Crystals of space group P3m1 that contain selenium: lattice parameter a and minimum direct gap

The following lattice parameter a and minimum direct gap values were obtained from GPAW calculations with MS2. The set comprised 7 crystals of space group P3m1 that contain selenium.

```
crystal	a (Å)	minimum direct gap (eV)
MgZnSeS	4.00	2.217
Cd3Te2Se	4.50	0.626
Mg3Te2Se	4.44	2.540
MgCdSe2	4.27	1.803
Zn3Te2Se	4.20	0.954
MgZnSe2	4.10	2.085
Zn5CdSe2S4	3.92	1.736
```

The upper end of the lattice parameter a range was 4.50 Å, for Cd3Te2Se. The lower end was 3.92 Å, for Zn5CdSe2S4. The lattice parameter a and the minimum direct gap appeared unrelated for this set. The 4 crystals that contain zinc had a mean lattice parameter a of 4.05 Å, the others one of 4.40 Å.